**Calculated change in volume per atom and substitution energy of scandium-doped crystals**

Below are 10 scandium-doped crystals with their change in volume per atom and substitution energy. The values come from SevenNet-l3i5 calculations in SevenNet.

```json
[
  {"crystal": "La2O3", "crystal structure": "Ia-3", "defect": "Sc-doped, cell of 40 atoms", "change in volume (%)": -2.4, "substitution energy (eV)": 0.597},
  {"crystal": "Y2O3", "crystal structure": "Ia-3", "defect": "Sc-doped, cell of 40 atoms", "change in volume (%)": -1.4, "substitution energy (eV)": 0.191},
  {"crystal": "ZrZnNi4", "crystal structure": "F-43m", "defect": "Sc-doped, cell of 24 atoms", "change in volume (%)": -0.3, "substitution energy (eV)": -0.170},
  {"crystal": "Zr3HfCN3", "crystal structure": "R3m", "defect": "Sc-doped, cell of 32 atoms", "change in volume (%)": -0.2, "substitution energy (eV)": -0.127},
  {"crystal": "ZrRuAs", "crystal structure": "P-62m", "defect": "Sc-doped, cell of 27 atoms", "change in volume (%)": -0.1, "substitution energy (eV)": -0.316},
  {"crystal": "TaNbC", "crystal structure": "P3m1", "defect": "Sc-doped, cell of 27 atoms", "change in volume (%)": 0.8, "substitution energy (eV)": 0.037},
  {"crystal": "Ti3Pd5", "crystal structure": "P4/mmm", "defect": "Sc-doped, cell of 32 atoms", "change in volume (%)": 0.9, "substitution energy (eV)": -0.677},
  {"crystal": "Ti2CuAg", "crystal structure": "P4mm", "defect": "Sc-doped, cell of 32 atoms", "change in volume (%)": 1.3, "substitution energy (eV)": 0.143},
  {"crystal": "Co", "crystal structure": "fcc", "defect": "Sc-doped, cell of 27 atoms", "change in volume (%)": 2.8, "substitution energy (eV)": -0.383},
  {"crystal": "HfTiO4", "crystal structure": "Pmc2_1", "defect": "Sc-doped, cell of 24 atoms", "change in volume (%)": 3.7, "substitution energy (eV)": 0.763}
]
```

At 0.763 eV, the substitution energy of Sc-doped HfTiO4 is the highest in the table. That of Sc-doped Ti3Pd5, -0.677 eV, is the lowest. Across this table, the substitution energy gives no clear guide to the change in volume per atom. Averaged over the 3 crystals that contain oxygen, the substitution energy is 0.517 eV, against -0.213 eV for the rest. The defects carry no charge, and the atoms added or removed are exchanged with the pure elements.